### The mean nearest-neighbour distance, density and formation energy of crystals of three elements

Below are calculated values for 11 crystals of three elements. The table gives the mean nearest-neighbour distance, density and formation energy, computed with PET-OMat-S in UPET 0.3.1. The mean atomic mass is not a result of the calculations. It follows from the formula.

| crystal | mean nearest-neighbour distance (Å) | mean atomic mass (u) | density (g/cm³) | formation energy (eV/atom) |
|---|---|---|---|---|
| LiIn2Pt (Heusler) | 2.86 | 107.92 | 9.93 | -0.5146 |
| Hg2TeSe (P4/mmm) | 2.98 | 151.94 | 9.37 | -0.0005 |
| TaVC2 (P3m1) | 2.02 | 63.98 | 8.44 | -0.0413 |
| TaAl2Co (P4/mmm) | 2.72 | 73.46 | 8.43 | -0.2549 |
| Nb3CN2 (Amm2) | 2.11 | 53.12 | 7.39 | -0.7831 |
| MnHgSe2 (R3m) | 2.59 | 103.37 | 6.10 | -0.2937 |
| GeP2Te4 (I-4m2) | 2.78 | 92.14 | 5.75 | 0.1691 |
| La4S3N2 (Pnnm) | 2.58 | 75.54 | 5.22 | -1.9768 |
| Sc7InN8 (P2/m) | 2.25 | 33.85 | 4.80 | -1.6792 |
| CoHS2 (Cmcm) | 1.94 | 31.02 | 3.68 | -0.2409 |
| Al4As3P (P3m1) | 2.44 | 45.46 | 3.31 | -0.5084 |

The largest mean nearest-neighbour distance belongs to Hg2TeSe, at 2.98 Å. The smallest belongs to CoHS2, at 1.94 Å. Crystals with a higher mean atomic mass mostly have a larger mean nearest-neighbour distance as well. Compare TaVC2 with Sc7InN8. The mean atomic mass is 63.98 u for TaVC2 and 33.85 u for Sc7InN8. The mean nearest-neighbour distance is 2.02 Å for TaVC2 and 2.25 Å for Sc7InN8, so it is smaller for the crystal with the higher mean atomic mass.